What the table holds is the volume per atom and effective electron mass of 13 crystals that contain carbon, and every value comes from an r2SCAN calculation run in VASP.

```
crystal           volume per atom (Å³)  electron mass (mₑ)
CsKPtC2 (P2/m)                   26.94                 0.3
PbP2H5CI3 (Amm2)                 25.25                 0.3
Ba2Na2CS (P-6m2)                 25.24                 0.3
ZnCS3 (R-3c)                     17.24                 0.4
SnCN2 (R-3m)                     16.21                 0.4
Si3C2O10 (C2)                    14.97                 0.6
Si5Ge2SnC4 (R3)                  14.35                 0.4
ZrSi5Ge2C4 (R3)                  14.04                 0.8
Ge7C5 (R3)                       13.70                 0.3
Si3CO8 (P3)                      13.17                 0.6
ZnCN2 (I-42d)                    13.06                 0.8
Ca3CdC4O12 (P-1)                 12.35                 1.0
CO2 (C2/c)                        7.68                 1.0
```

Broadly, crystals with a larger volume per atom have a smaller effective electron mass, though not every pair follows this. Take ZnCS3 and Ge7C5, though. The volume per atom of ZnCS3 is larger, 17.24 Å³ to 13.70 Å³, but its effective electron mass, at 0.4 mₑ, is larger than the 0.3 mₑ of Ge7C5.